**Results for crystals of space group Pnnm: band gaps**

Calculated band gaps for 6 crystals of space group Pnnm are tabulated here. Method: r2SCAN, program: GPAW. Unlike the other columns, the mean atomic mass needs no calculation: the formula fixes it.

| crystal | band gap (eV) | mean atomic mass (u) |
|---|---|---|
| FeS2 | 1.299 | 40 |
| FeSe2 | 0.774 | 71 |
| FeTe2 | 0.428 | 104 |
| OsS2 | 0.318 | 85 |
| Pd2B | 0.000 | 75 |
| CuAuSn2 | 0.000 | 124 |

In most cases a larger band gap comes with a lower mean atomic mass. The comparison between FeTe2 and Pd2B breaks the pattern. The band gap is 0.428 eV for FeTe2 and 0.000 eV for Pd2B, but the mean atomic mass of FeTe2, 104 u, is higher than the 75 u found for Pd2B.